We calculated the formation energy, Young's modulus and bulk modulus of 8 crystals that contain silicon with PET-MAD-S 1.6, using UPET 0.3.1, and collect the results in the table below. The mean atomic mass is determined by the composition and is therefore not an outcome of the calculations.

| crystal | formation energy (eV/atom) | Young's modulus (GPa) | bulk modulus (GPa) | mean atomic mass (u) |
|---|---|---|---|---|
| Si2Ge3Pb5 (Cm) | 0.2788 | 56.18 | 46.49 | 131.01 |
| Hf2SiN4 (I-42d) | -1.6346 | 254.46 | 194.83 | 63.01 |
| Ca4Si6BC (R3) | -0.2641 | 93.11 | 77.44 | 29.30 |
| Ca2Cd6SiGe (P4mm) | -0.1662 | 45.48 | 50.73 | 85.53 |
| Pd2Pt4Si3 (Amm2) | -0.6558 | 95.77 | 156.04 | 119.71 |
| Zr4Si3Ge5 (Cm) | -0.6273 | 183.28 | 105.74 | 67.69 |
| Y3Si2F (P-4m2) | -1.2399 | 41.47 | 69.88 | 56.98 |
| Si8GeSn6C (Amm2) | 0.2733 | 93.09 | 68.57 | 63.85 |

A higher bulk modulus is, for most of the crystals, accompanied by a higher Young's modulus. This trend is not without exceptions. Y3Si2F has a higher bulk modulus than Si2Ge3Pb5 (69.88 GPa against 46.49 GPa), yet its Young's modulus is lower (41.47 GPa against 56.18 GPa). The highest Young's modulus in the table belongs to Hf2SiN4 (254.46 GPa) and the lowest Young's modulus to Y3Si2F (41.47 GPa).